Here, 7 crystals of three elements are listed with their volume per atom and maximum zone-centre phonon frequency without LO shift. Each value was computed with r2SCAN in the unnamed plane-wave code.

```json
[
  {"crystal": "WMoC", "structure": "I-4m2", "volume per atom (Å³)": 12.30, "max. phonon at Γ, no LO shift (cm⁻¹)": 749.4},
  {"crystal": "LuAlO3", "structure": "R32", "volume per atom (Å³)": 10.97, "max. phonon at Γ, no LO shift (cm⁻¹)": 711.6},
  {"crystal": "Ti2InC", "structure": "P6_3/mmc", "volume per atom (Å³)": 15.01, "max. phonon at Γ, no LO shift (cm⁻¹)": 631.7},
  {"crystal": "TiMoN2", "structure": "P6_3/mmc", "volume per atom (Å³)": 9.80, "max. phonon at Γ, no LO shift (cm⁻¹)": 597.0},
  {"crystal": "KAsO2", "structure": "R-3m", "volume per atom (Å³)": 14.27, "max. phonon at Γ, no LO shift (cm⁻¹)": 445.7},
  {"crystal": "CrAgS2", "structure": "R3m", "volume per atom (Å³)": 18.32, "max. phonon at Γ, no LO shift (cm⁻¹)": 384.6},
  {"crystal": "Zn2TeS", "structure": "R3m", "volume per atom (Å³)": 23.95, "max. phonon at Γ, no LO shift (cm⁻¹)": 296.1}
]
```

The largest volume per atom in the table belongs to Zn2TeS (23.95 Å³). The smallest volume per atom belongs to TiMoN2 (9.80 Å³). When the volume per atom is larger, the maximum zone-centre phonon frequency without LO shift is usually lower. The trend does not hold for WMoC and TiMoN2. WMoC has a volume per atom of 12.30 Å³, while TiMoN2 has 9.80 Å³. However, WMoC has a maximum zone-centre phonon frequency without LO shift of 749.4 cm⁻¹, which is higher than the 597.0 cm⁻¹ of TiMoN2.